The table lists the lattice parameter a and c-axis lattice thermal conductivity at 300 K of 13 crystals of space group I-4m2 that contain nitrogen, as calculated with PET-OMat-S in UPET 0.3.1.

```
crystal,a (Å),c-axis lattice thermal conductivity at 300 K (W/(m K))
In3P2N,4.006,23
AlGa2In2N5,3.321,42
Al2InP2N,3.744,7
Al2InN3,3.255,47
AlB2N3,2.720,111
Al2BN3,2.907,29
AlIn2N3,3.403,46
Sc2InN3,3.510,22
B3PN2,2.778,105
Al2In3N5,3.382,27
GaIn2N3,3.440,53
Ga2InN3,3.322,54
Ga3P2N,3.683,24
```

As a rule, crystals whose c-axis lattice thermal conductivity at 300 K is higher have a smaller lattice parameter a. The tendency is not followed by GaIn2N3 and Al2BN3. Although the c-axis lattice thermal conductivity at 300 K of GaIn2N3 is higher (53 W/(m K) against 29 W/(m K)), its lattice parameter a is larger than that of Al2BN3 (3.440 Å against 2.907 Å). Values of c-axis lattice thermal conductivity at 300 K extend from 7 W/(m K), calculated for Al2InP2N, up to 111 W/(m K), calculated for AlB2N3.